The numbers in this table are calculated, not measured: density and mean nearest-neighbour distance for 7 crystals of space group F-43m that contain nitrogen, from PBE runs in GPAW. The mean atomic mass is not a calculated result. It follows directly from the formula.

```
crystal    density (g/cm³)  mean nearest-neighbour distance (Å)  mean atomic mass (u)
SrMgAgN                4.9                                 2.94                    58
CaMgAgN                4.4                                 2.84                    47
Si4GePbN8              6.1                                 1.92                    36
Hf5SiN8                9.7                                 2.02                    74
TiSi4GeN8              4.4                                 1.91                    25
YFeNi4N8               5.7                                 1.86                    35
BaMgAgN                5.4                                 3.06                    71
```

Roughly speaking, mean nearest-neighbour distance follows mean atomic mass: a higher mean atomic mass mostly goes with a larger mean nearest-neighbour distance. Compare Hf5SiN8 with SrMgAgN: mean atomic mass is 74 u and 58 u, mean nearest-neighbour distance is 2.02 Å and 2.94 Å. So Hf5SiN8 has the higher mean atomic mass but the smaller mean nearest-neighbour distance. Where only one element changes down a group, the mean nearest-neighbour distance goes up every time: CaMgAgN 2.84 Å, SrMgAgN 2.94 Å, BaMgAgN 3.06 Å.

Volumes from PBE usually come out slightly larger than measured, which makes the densities slightly too low.